Calculated with PBEsol in Quantum ESPRESSO 7.5, the change in volume per atom and maximum gap near the Fermi level of 9 point defects in crystals that contain yttrium are collected in the table below.

```
crystal,crystal structure,defect,change in volume (%),max. gap near the Fermi level (eV)
Y2Sc5InN8,Cmmm,16.7% Zr,-1.096,0.412
YSc2InN4,R-3m,6.25% C,0.701,0.564
Y2Sc2InN5,R-3m,6.67% Se,4.273,0.575
YInN2,P-3m1,5.56% O,0.083,0.763
YGa2InN4,I-4,"Hf-doped, cell of 32 atoms",-0.163,1.301
YCuO2,R-3m,25% Cd,2.447,1.410
LaYO3,P3m1,3.7% N,0.153,3.177
YAsO4,I4_1/a,"Ca-doped, cell of 24 atoms",1.162,3.688
Y3ScO6,R3,"Hf-doped, cell of 30 atoms",-1.463,4.476
```

The change in volume per atom ranges from −1.463 % for Hf-doped Y3ScO6 to 4.273 % for Y2Sc2InN5 with 6.67% Se. In this table, the change in volume per atom and the maximum gap near the Fermi level show no clear relation.